**Worked example: mean nearest-neighbour distance, Fermi velocity and density of states near the Fermi level of crystals with the Heusler structure**

Below are 8 crystals with the Heusler structure. For each one the mean nearest-neighbour distance, Fermi velocity and density of states near the Fermi level were calculated with PBEsol, using VASP 6.6.1.

| crystal | mean nearest-neighbour distance (Å) | mean Fermi velocity (×10⁵ m/s) | DOS within 0.2 eV of the Fermi level (states/eV per atom) |
|---|---|---|---|
| Cu2AgSn | 2.71 | 12.38 | 0.214 |
| ZrAlCu2 | 2.67 | 7.18 | 0.311 |
| LuPd2Sb | 2.88 | 5.58 | 0.283 |
| MgZnNi2 | 2.52 | 4.55 | 0.583 |
| NiRuGe2 | 2.58 | 3.70 | 0.891 |
| AlOs2W | 2.65 | 3.43 | 0.682 |
| Ni2CuW | 2.49 | 2.47 | 0.860 |
| GaNi2Ru | 2.50 | 1.51 | 1.423 |

The mean nearest-neighbour distance ranges from 2.49 Å for Ni2CuW to 2.88 Å for LuPd2Sb. Crystals with a larger mean nearest-neighbour distance mostly have a lower density of states near the Fermi level.

LuPd2Sb has a larger mean nearest-neighbour distance than Cu2AgSn (2.88 Å against 2.71 Å). Yet its density of states near the Fermi level is higher: 0.283 states/eV per atom against 0.214 states/eV per atom. Compare Ni2CuW with GaNi2Ru. The mean nearest-neighbour distance is almost equal, 2.49 Å and 2.50 Å. But the density of states near the Fermi level is 0.860 states/eV per atom for Ni2CuW and 1.423 states/eV per atom for GaNi2Ru.